## Maximum atomic spin moment and gap between filled and empty levels of point defects in crystals that contain aluminium

For each of 6 point defects in crystals that contain aluminium the table gives maximum atomic spin moment and gap between filled and empty levels from revPBE calculations run in GPAW 26.7.0. Structures were relaxed beforehand with PBEsol.

| crystal | crystal structure | defect | max. spin moment of an atom (μB) | gap between filled and empty levels (eV) |
|---|---|---|---|---|
| Al4C3 | R-3m | Al vacancy (site 1 of 2), cell of 27 atoms | 0.091 | 0.00 |
| ScAlIn2O6 | R3 | In vacancy (site 2 of 2), cell of 39 atoms | 0.266 | 0.00 |
| AlN | Cmc2_1 | 12.5% Cd, +3% biaxial strain in the (10-10) plane | 0.104 | 0.00 |
| YAl3O6 | R3 | Hf-doped, cell of 40 atoms | 0.485 | 0.07 |
| Al2InP3 | Imm2 | P vacancy (next to 2 Al and 2 In), cell of 29 atoms | 0.059 | 0.09 |
| ScAl2GaO6 | Cm | Al vacancy (site 2 of 2), cell of 29 atoms | 0.442 | 0.13 |

The table shows no clear relation between maximum atomic spin moment and gap between filled and empty levels.